## Crystals of four elements: density, transverse speed of sound and bulk modulus

Calculations with PET-OMat-S, carried out in UPET 0.3.1, provide the density, transverse speed of sound and bulk modulus of the 8 crystals of four elements listed in the table below.

```
crystal,structure,density (g/cm³),transverse speed of sound (km/s),bulk modulus (GPa)
AlInB6N8,Cm,3.977,5.37,196.25
HfSi4GeN8,P1,5.171,4.12,176.18
Ta3NbW2C6,P-62m,13.231,3.57,305.58
Al2Ga3As4P,Cm,4.271,3.09,65.41
Al3Ga3In2As8,C2,4.627,2.70,58.89
Cd4P6ICl,C2,4.578,2.17,39.12
Al3In5Sb6As2,Pm,4.954,2.15,43.15
Pt2MoSnS8,C2/m,5.396,2.07,42.07
```

A tendency can be observed for the bulk modulus to be higher in crystals whose transverse speed of sound is higher, though not without exceptions. The tendency does not hold for AlInB6N8 and Ta3NbW2C6. The transverse speed of sound is 5.37 km/s for AlInB6N8 and 3.57 km/s for Ta3NbW2C6, but the bulk modulus of AlInB6N8, 196.25 GPa, is lower than the 305.58 GPa of Ta3NbW2C6. The bulk modulus ranges from 39.12 GPa for Cd4P6ICl to 305.58 GPa for Ta3NbW2C6. The 3 crystals that contain arsenic have a mean bulk modulus of 55.82 GPa, against 151.84 GPa for the remaining crystals.